## Computed maximum zone-centre phonon frequency without LO shift and minimum optical phonon frequency of crystals that contain titanium

Listed are 7 crystals that contain titanium with their maximum zone-centre phonon frequency without LO shift and minimum optical phonon frequency, all calculated with PET-OMat-S as implemented in UPET.

| crystal | max. phonon at Γ, no LO shift (cm⁻¹) | min. optical phonon at Γ (cm⁻¹) |
|---|---|---|
| Ti3Co (P4/mmm) | 272 | 151.54 |
| TiAl5WMo (P4/mmm) | 348 | 108.11 |
| TiVMnCo (P4mm) | 348 | 153.07 |
| Hf2TiNiSi8 (Pm) | 431 | 93.33 |
| Zr2Ti2VN5 (Imm2) | 564 | 97.85 |
| HfTiN2 (C2/m) | 598 | 118.30 |
| TiMn2BiO6 (R3) | 602 | −409.98 |

Among these crystals, the highest minimum optical phonon frequency belongs to TiVMnCo and the lowest minimum optical phonon frequency to TiMn2BiO6. Where the minimum optical phonon frequency is higher, the maximum zone-centre phonon frequency without LO shift is mostly lower. Compare HfTiN2 with Hf2TiNiSi8: the minimum optical phonon frequency is 118.30 cm⁻¹ against 93.33 cm⁻¹, while the maximum zone-centre phonon frequency without LO shift is 598 cm⁻¹ against 431 cm⁻¹, so the maximum zone-centre phonon frequency without LO shift of HfTiN2 is higher despite its higher minimum optical phonon frequency. Imaginary phonon frequencies appear in this table with a negative sign. A structure with such frequencies is not stable in this form.